Crystals that contain tin: calculated volume per atom and density

For 14 crystals that contain tin, the volume per atom and density were determined by calculation. The method was LDA and the code was CP2K. Unlike the other columns, the mean atomic mass is determined by the formula and not by calculation.

| crystal | structure | volume per atom (Å³) | density (g/cm³) | mean atomic mass (u) |
|---|---|---|---|---|
| Sn3Bi2 | Pn-3m | 36.4 | 7.072 | 154.8 |
| Sn4Pb4Te3SeS4 | I4/mmm | 27.1 | 7.254 | 118.4 |
| Ge4Sn2Te3Se3 | Cm | 25.5 | 6.217 | 95.6 |
| SiSn | Cc | 25.5 | 4.785 | 73.4 |
| SnBiSbS4 | I-4m2 | 24.5 | 5.602 | 82.5 |
| Sn3Se4S2 | P3m1 | 23.6 | 5.761 | 81.8 |
| Si5Ge2Sn3 | R3m | 23.5 | 4.529 | 64.2 |
| TiSn2Se4S2 | P3m1 | 22.2 | 5.529 | 73.9 |
| Si9Sn | I-4 | 20.6 | 2.989 | 37.1 |
| GeSnS4 | P2/m | 20.0 | 4.427 | 53.3 |
| Co2Sn3Pb | Fmm2 | 17.8 | 10.586 | 113.5 |
| SnCN2 | R-3m | 15.3 | 4.293 | 39.7 |
| MgSnO2 | Aem2 | 13.0 | 5.590 | 43.8 |
| SiSnC2 | P-4m2 | 12.4 | 5.696 | 42.7 |

Of the crystals considered, Co2Sn3Pb has the highest density, at 10.586 g/cm³, whereas Si9Sn has the lowest, at 2.989 g/cm³. A higher density is, for the most part, accompanied by a higher mean atomic mass. One exception is SiSnC2 relative to SiSn. The density is 5.696 g/cm³ for SiSnC2 and 4.785 g/cm³ for SiSn, but the mean atomic mass of SiSnC2, 42.7 u, is lower than the 73.4 u of SiSn. That SiSn is less dense than SiSnC2 while having heavier atoms follows from the space they occupy: the volume per atom is 25.5 Å³ for SiSn and 12.4 Å³ for SiSnC2. The tendency is broken too by Co2Sn3Pb relative to Sn3Bi2: despite the higher density of Co2Sn3Pb (10.586 g/cm³, against 7.072 g/cm³ for Sn3Bi2), the mean atomic mass of Co2Sn3Pb (113.5 u) is lower than that of Sn3Bi2 (154.8 u). The atoms of Sn3Bi2 take up more room than those of Co2Sn3Pb (36.4 Å³ against 17.8 Å³ per atom), and this accounts for its lower density in spite of their greater mass. The 4 crystals that contain silicon have a mean density of 4.500 g/cm³, compared with 6.233 g/cm³ for the remainder.